Below are the mean nearest-neighbour distance, density and Debye temperature of 7 crystals of three elements. Each value comes from a PET-OMat-S calculation carried out in UPET.

| crystal | structure | mean nearest-neighbour distance (Å) | density (g/cm³) | elastic Debye temperature (K) |
|---|---|---|---|---|
| Cd3SeS2 | P-3m1 | 2.7805 | 6.1 | 274 |
| AlIrMo2 | P4/mmm | 2.7622 | 11.3 | 402 |
| PdAs2O6 | P-31m | 1.9141 | 5.9 | 485 |
| Ni3IrRu4 | Fmm2 | 2.5944 | 12.4 | 425 |
| AlGa2Bi3 | P6_3mc | 2.7970 | 6.5 | 177 |
| OsAsP | P2_12_12 | 2.3915 | 10.1 | 440 |
| Al4As3N | Pmm2 | 2.2029 | 3.7 | 429 |

Crystals with a larger mean nearest-neighbour distance tend to have a lower Debye temperature. Not every pair fits, however. Compared with Al4As3N, OsAsP has the larger mean nearest-neighbour distance, 2.3915 Å against 2.2029 Å, and still its Debye temperature of 440 K is higher than the 429 K of Al4As3N. Averaged over the 3 crystals that contain arsenic, the Debye temperature comes to 451 K. For the remaining crystals the mean is 320 K.